### Calculated minimum direct gap and ionisation energy for films that contain selenium

For 15 films that contain selenium, the minimum direct gap and ionisation energy were calculated with PBE using Quantum ESPRESSO, and the results are collected below.

| crystal | crystal structure | film | minimum direct gap (eV) | ionisation energy (eV) |
|---|---|---|---|---|
| Zn5SeS4(11-20) | R3m | 3.9 Å | 2.728 | 6.071 |
| MgZnSe2(11-20) | R3m | 6.2 Å | 2.244 | 5.839 |
| Zn5Te2Se2S(11-20) | R3m | 6.2 Å | 1.834 | 5.542 |
| Zn3TeSeS(11-20) | P3m1 | 8.2 Å | 1.774 | 5.541 |
| K6Au6Ge3Se8S4(010) | – | 10 Å, S at the surface | 1.559 | 5.125 |
| ScSnSe2I(100) | I-4m2 | 9.0 Å | 1.403 | 5.658 |
| K6Au6Ge3Te4Se8(010) | – | 10 Å, Te at the surface | 1.336 | 5.026 |
| SnPb2SeS2(010) | Cm | 8.5 Å | 1.268 | 4.469 |
| Ge2SnTeSe2(11-20) | P3m1 | 4.2 Å | 1.197 | 4.902 |
| ZnHgSeS(11-20) | R3m | 8.3 Å | 1.143 | 5.746 |
| Pb2TeSe(11-20) | R-3m | 9.0 Å | 1.070 | 4.789 |
| Sn5Se3S2(11-20) | R-3m | 8.4 Å | 0.977 | 4.628 |
| NaSbSeS(11-20) | R3m | 6.1 Å | 0.820 | 4.738 |
| Ga4CdAs4Se(11-20) | R3m | 6.2 Å | 0.774 | 5.124 |
| InCuSeS(010) | Cc | 12.1 Å | 0.479 | 5.014 |

Zn5SeS4(11-20) has the largest minimum direct gap in the table, at 2.728 eV, and InCuSeS(010) the smallest, at 0.479 eV. As a rule, the ionisation energy and the minimum direct gap go up together here, though not in every case. Ga4CdAs4Se(11-20) does not fit this tendency. Its ionisation energy is higher than that of SnPb2SeS2(010) (5.124 eV against 4.469 eV), yet its minimum direct gap is smaller (0.774 eV against 1.268 eV). Likewise, ZnHgSeS(11-20) does not follow the pattern relative to K6Au6Ge3Se8S4(010). Its ionisation energy is higher (5.746 eV, compared with 5.125 eV for K6Au6Ge3Se8S4(010)), and yet its minimum direct gap of 1.143 eV is smaller than the value of 1.559 eV for K6Au6Ge3Se8S4(010). Splitting the table helps here: 5 crystals contain zinc, with a mean minimum direct gap of 1.945 eV, against 1.088 eV for the others.